# Calculated maximum atomic spin moment and gap between filled and empty levels for point defects in crystals that contain chlorine

Listed below are 11 point defects in crystals that contain chlorine. Their maximum atomic spin moment and gap between filled and empty levels were calculated in GPAW 26.7.0 with r2SCAN+D3(BJ).

| crystal | crystal structure | defect | max. spin moment of an atom (μB) | gap between filled and empty levels (eV) |
|---|---|---|---|---|
| CsCl | Cmmm | 25% S, −3% biaxial strain in the (110) plane | 0.46 | 0.163 |
| Zn3CdCl8 | R-3m | Cl vacancy (next to 1 Cd and 2 Zn), cell of 23 atoms | 0.22 | 0.386 |
| Mg3ICl5 | P31m | Cl interstitial, cell of 28 atoms | 0.27 | 1.042 |
| SbI3Cl8 | P-1 | 16.7% Se | 0.18 | 0.371 |
| TaI2Cl2 | Immm | I vacancy (site 2 of 2), cell of 29 atoms | 0.24 | 0.587 |
| Cd2I3Cl | R-3m | Cd vacancy (next to 2 Cl and 4 I), cell of 23 atoms | 0.25 | 0.000 |
| ZnCd2Cl6 | P-3m1 | 12.5% Ga | 0.37 | 0.217 |
| MgZnCl4 | P-4m2 | 12.5% Se | 0.39 | 1.267 |
| BeCl2 | Ibam | 25% Te | 0.39 | 1.156 |
| BiSCl | Pnma | 12.5% Sb | 0.18 | 0.426 |
| AlClO | Pmmn | P-doped, cell of 24 atoms | 0.27 | 0.631 |

Maximum atomic spin moment and gap between filled and empty levels show no clear relation in this table. MgZnCl4 with 12.5% Se has the largest gap between filled and empty levels (1.267 eV), and the Cd vacancy in Cd2I3Cl has the smallest gap between filled and empty levels (0.000 eV). Averaged over the 3 crystals that contain cadmium, gap between filled and empty levels is 0.201 eV. The remaining crystals average 0.705 eV.